### Crystals of space group R-3: net spin moments per atom

Listed below are the net spin moments per atom of 9 crystals of space group R-3, as calculated with r2SCAN in VASP. For the crystal structures, a prior relaxation with PBE+U was used. Unlike the other columns, the mean atomic mass was not calculated but taken from the formula.

```
crystal     net moment per atom (μB)  mean atomic mass (u)
SrMn2Bi2O8                      0.00                  57.2
SrNi2Bi2O8                      0.00                  57.8
RbCoPO4                         0.00                  34.2
CrTl2I6O18                      0.07                  55.9
CsRb2NiF6                       0.10                  47.7
Cr6ReO12                        1.00                  36.3
LiCr8O13                        1.04                  28.7
KCr8O13                         1.04                  30.1
BaMn6CoO12                      1.25                  35.9
```

A higher mean atomic mass usually comes with a smaller net spin moment per atom in this table, with some exceptions. Not every pair follows this. CsRb2NiF6 has a higher mean atomic mass than RbCoPO4, 47.7 u against 34.2 u, yet its net spin moment per atom is larger: 0.10 μB against 0.00 μB. Averaged over the 4 crystals that contain chromium, the net spin moment per atom is 0.79 μB, against 0.27 μB for the rest. Some of these crystals exist only on paper. The calculations do not tell whether all of them can be made.